# Crystals that contain aluminium and their densities of states near the Fermi level

We calculated the densities of states near the Fermi level of 13 crystals that contain aluminium with PBE, using CP2K, and the results are listed below. We did not relax the structures with the same method. They had already been relaxed with PBEsol. The mean atomic mass in the table is not a calculated result. It follows directly from the formula.

```
crystal	DOS within 0.2 eV of the Fermi level (states/eV per atom)	mean atomic mass (u)
Al2Ga2AsN3 (Pm)	0.05	38.79
Al4TeSeS2 (Fmm2)	0.10	47.33
AlAu2BC2 (P-6m2)	0.22	75.96
Hf3VAlSi3 (Pm)	0.33	87.21
TaAl6W (C2/m)	0.39	65.84
Al3GaPd2 (Fmm2)	0.40	60.58
Al5Ni2IrRu2 (P4mm)	0.44	64.67
Al3Rh (P-6m2)	0.48	45.96
TiAl2 (I4/mmm)	0.51	33.94
NbAl2Ru (I-4m2)	0.52	61.98
LaAl2Pd2 (P4/nmm)	0.76	81.14
Cr2Al (I4/mmm)	0.86	43.66
Hf2Al (I4/mcm)	0.93	127.99
```

We do not see any clear link between mean atomic mass and density of states near the Fermi level for these crystals. The density of states near the Fermi level ranges from 0.05 states/eV per atom for Al2Ga2AsN3 up to 0.93 states/eV per atom for Hf2Al.